Calculated density, density of states near the Fermi level and formation energy of crystals of three elements

In the table below, 11 crystals of three elements are listed together with their density, density of states near the Fermi level and formation energy, which were calculated with PBEsol using SIESTA 5.4.2. The mean atomic mass in the table is not a result of the calculations but follows from the formula.

| crystal | mean atomic mass (u) | density (g/cm³) | DOS within 0.2 eV of the Fermi level (states/eV per atom) | formation energy (eV/atom) |
|---|---|---|---|---|
| Sr2CuO4 (I4/mmm) | 43 | 5.54 | 0.73 | -1.97 |
| TiNbC (P3m1) | 51 | 6.36 | 0.96 | -0.63 |
| Ti2TaAl3 (P4/mmm) | 60 | 6.18 | 0.72 | -0.36 |
| SrIn2H2 (P-3m1) | 64 | 5.60 | 0.05 | -0.39 |
| Ni3Sn2S2 (R-3m) | 68 | 7.14 | 0.55 | -0.44 |
| TaVSi2 (R-3m) | 72 | 7.78 | 0.78 | -0.06 |
| BaAl2In2 (Imm2) | 84 | 5.36 | 0.27 | -0.33 |
| YZnSn (Imma) | 91 | 7.04 | 0.56 | -0.48 |
| Ta4WC5 (R-3m) | 97 | 14.85 | 0.40 | -0.54 |
| In8CdNi (C222) | 109 | 7.55 | 0.44 | 0.02 |
| In2Ni2Bi (P3m1) | 111 | 9.69 | 0.51 | 0.03 |

Crystals with a higher density mostly have a higher mean atomic mass as well. This does not hold for TiNbC and BaAl2In2. The density of TiNbC is higher (6.36 g/cm³ against 5.36 g/cm³), but its mean atomic mass is lower (51 u against 84 u). Despite its heavier atoms, BaAl2In2 is less dense than TiNbC. Each atom of BaAl2In2 occupies more room (26.08 Å³ against 13.29 Å³), and because density equals mean atomic mass over volume per atom, this accounts for the difference. The lowest density is obtained for BaAl2In2, with 5.36 g/cm³, and the highest for Ta4WC5, with 14.85 g/cm³. The 3 crystals that contain tantalum have a mean density of 9.60 g/cm³, the others one of 6.79 g/cm³.